## Table of elastic constant C12, longitudinal speed of sound and Debye temperature for crystals of two elements

The table below lists the elastic constant C12, longitudinal speed of sound and Debye temperature of 7 crystals of two elements, calculated with PET-OMAD-S in UPET 0.3.1. No calculation was needed for the mean atomic mass, which is given by the formula.

| crystal | structure | C12 (GPa) | mean atomic mass (u) | longitudinal speed of sound (km/s) | elastic Debye temperature (K) |
|---|---|---|---|---|---|
| AuSn | NiAs type | 69.9 | 157.84 | 3.19 | 176.54 |
| RbH | rock salt | 7.5 | 43.24 | 3.15 | 202.24 |
| TaIr | P4/mmm | 161.1 | 186.58 | 4.61 | 310.49 |
| Nb3Al | Pm-3n | 99.0 | 76.43 | 5.16 | 318.69 |
| Si3Ge5 | P-43m | 50.4 | 55.93 | 5.52 | 381.66 |
| CaSi2 | I4_1/amd | 22.8 | 32.08 | 6.61 | 470.06 |
| AlF3 | ReO3 type | 39.8 | 20.99 | 8.75 | 730.59 |

Of all entries, AlF3 has the highest longitudinal speed of sound (8.75 km/s), while RbH has the lowest (3.15 km/s). The longitudinal speed of sound and the Debye temperature broadly follow each other in this table: where one is higher, the other is mostly higher. Against the tendency, the Debye temperature of AuSn is lower than that of RbH (176.54 K against 202.24 K), even though AuSn has the higher longitudinal speed of sound (3.19 km/s against 3.15 km/s).